This table gives band gap and electron affinity for 7 films with (100) faces. They were computed in VASP at the LAK level. Geometries were taken from a prior relaxation with r2SCAN.

| crystal | crystal structure | film | band gap (eV) | electron affinity (eV) |
|---|---|---|---|---|
| SiO2(100) | rutile | 10.5 Å | 5.681 | 3.421 |
| LiC(100) | Immm | 5.4 Å | 3.873 | 2.389 |
| PbHBrO(100) | Pnma | 7.3 Å | 3.365 | 3.458 |
| Ag3PS4(100) | Pmn2_1 | 11.3 Å | 2.399 | 3.511 |
| HfSnO4(100) | Cmmm | 6.8 Å | 2.389 | 5.629 |
| SnPbTeSe(100) | P4/nmm | 8.8 Å | 0.786 | 3.627 |
| P3N5(100) | Imm2 | 3.9 Å | 0.169 | 4.963 |

The electron affinity and the band gap tend to move in opposite directions: a larger electron affinity usually goes with a smaller band gap. Compare SiO2(100) and LiC(100): the electron affinity is 3.421 eV for SiO2(100) and 2.389 eV for LiC(100), while the band gap is 5.681 eV and 3.873 eV. So the crystal with the larger electron affinity here has the larger band gap. Of all entries, SiO2(100) has the largest band gap (5.681 eV) and P3N5(100) the smallest (0.169 eV).